# Calculated formation energy, maximum atomic spin moment and volume per atom of crystals of space group C2/c that contain oxygen

For 9 crystals of space group C2/c that contain oxygen, the formation energy, maximum atomic spin moment and volume per atom were calculated with PBE+U using VASP and are given below. The mean atomic mass is not a calculated result but follows from the chemical formula. The calculations leave open whether every crystal listed can be made. A number of them have not been realised outside computation.

```json
[
  {"crystal": "Gd3B2O6F3", "formation energy (eV/atom)": -3.732, "mean atomic mass (u)": 46.17, "max. spin moment of an atom (μB)": 6.84, "volume per atom (Å³)": 11.92},
  {"crystal": "Ba3ScMnO6", "formation energy (eV/atom)": -3.027, "mean atomic mass (u)": 55.26, "max. spin moment of an atom (μB)": 3.84, "volume per atom (Å³)": 15.89},
  {"crystal": "Ba3CrHgO6", "formation energy (eV/atom)": -2.392, "mean atomic mass (u)": 69.14, "max. spin moment of an atom (μB)": 2.15, "volume per atom (Å³)": 16.41},
  {"crystal": "Sr2CaCo2O5", "formation energy (eV/atom)": -2.347, "mean atomic mass (u)": 41.32, "max. spin moment of an atom (μB)": 2.54, "volume per atom (Å³)": 14.05},
  {"crystal": "MnZnCrO4", "formation energy (eV/atom)": -2.117, "mean atomic mass (u)": 33.76, "max. spin moment of an atom (μB)": 3.87, "volume per atom (Å³)": 11.03},
  {"crystal": "LiFeGe2O6", "formation energy (eV/atom)": -2.070, "mean atomic mass (u)": 30.40, "max. spin moment of an atom (μB)": 4.32, "volume per atom (Å³)": 11.34},
  {"crystal": "V2S3O10", "formation energy (eV/atom)": -1.948, "mean atomic mass (u)": 23.87, "max. spin moment of an atom (μB)": 1.91, "volume per atom (Å³)": 12.58},
  {"crystal": "BaGa2Ni2O7", "formation energy (eV/atom)": -1.845, "mean atomic mass (u)": 42.18, "max. spin moment of an atom (μB)": 2.05, "volume per atom (Å³)": 15.35},
  {"crystal": "MnPdAs2O7", "formation energy (eV/atom)": -1.564, "mean atomic mass (u)": 38.47, "max. spin moment of an atom (μB)": 4.63, "volume per atom (Å³)": 15.26}
]
```

The volume per atom spans from 11.03 Å³ for MnZnCrO4 to 16.41 Å³ for Ba3CrHgO6. In most cases, the volume per atom is larger where the mean atomic mass is higher. Compared with MnPdAs2O7, Gd3B2O6F3 has a higher mean atomic mass, 46.17 u against 38.47 u, and nevertheless a smaller volume per atom, 11.92 Å³ against 15.26 Å³.